The density and mean nearest-neighbour distance shown for these 9 crystals of four elements come from PET-OMAD-S calculations run in UPET 0.3.1. Unlike the other columns, the mean atomic mass follows directly from the formula.

```
crystal     structure  mean atomic mass (u)  density (g/cm³)  mean nearest-neighbour distance (Å)
KAs4ClO6       P6/mmm                    39              3.6                               2.0824
NaAgBrCl          R3m                    62              4.5                               2.7914
Y2ScAlO6        P-6m2                    35              4.6                               2.0075
Ga2In2As3P       Fmm2                    78              5.3                               2.4598
Ba2TiTaO6       Fm-3m                    60              7.6                               2.1819
GaIn3Te3Se       Immm                   109              6.8                               2.9074
MgCdSn2S4        Cmmm                    63              4.9                               2.7333
LiSiBO4           I-4                    16              2.7                               1.5740
YSc4Al2N7         R3m                    30              4.6                               2.1860
```

The mean nearest-neighbour distance and the mean atomic mass mostly rise together across the table. One exception is NaAgBrCl. It has a larger mean nearest-neighbour distance than Ga2In2As3P, 2.7914 Å against 2.4598 Å, but a lower mean atomic mass, 62 u against 78 u. The mean nearest-neighbour distance ranges from 1.5740 Å for LiSiBO4 to 2.9074 Å for GaIn3Te3Se.